Density of states near the Fermi level and density of crystals that contain antimony

The table below lists the density of states near the Fermi level and density of 7 crystals that contain antimony, all calculated with r2SCAN in GPAW.

| crystal | structure | DOS within 0.2 eV of the Fermi level (states/eV per atom) | density (g/cm³) |
|---|---|---|---|
| Pd2BiSb | P-6m2 | 0.453 | 10.38 |
| MnSb | NiAs type | 0.403 | 6.81 |
| AlSb | Cmcm | 0.379 | 4.96 |
| YSb | CsCl type | 0.578 | 6.39 |
| GaSb | CsCl type | 0.513 | 6.96 |
| Ti3Sb | Pm-3n | 1.593 | 6.27 |
| NiSb2 | Pnnm | 0.384 | 7.94 |

The density spans the range from 4.96 g/cm³ for AlSb to 10.38 g/cm³ for Pd2BiSb. For this set of crystals there is no obvious connection between the density and the density of states near the Fermi level. A similar density does not mean a similar density of states near the Fermi level. YSb and Ti3Sb have 6.39 g/cm³ and 6.27 g/cm³ for the density, but 0.578 states/eV per atom and 1.593 states/eV per atom for the density of states near the Fermi level.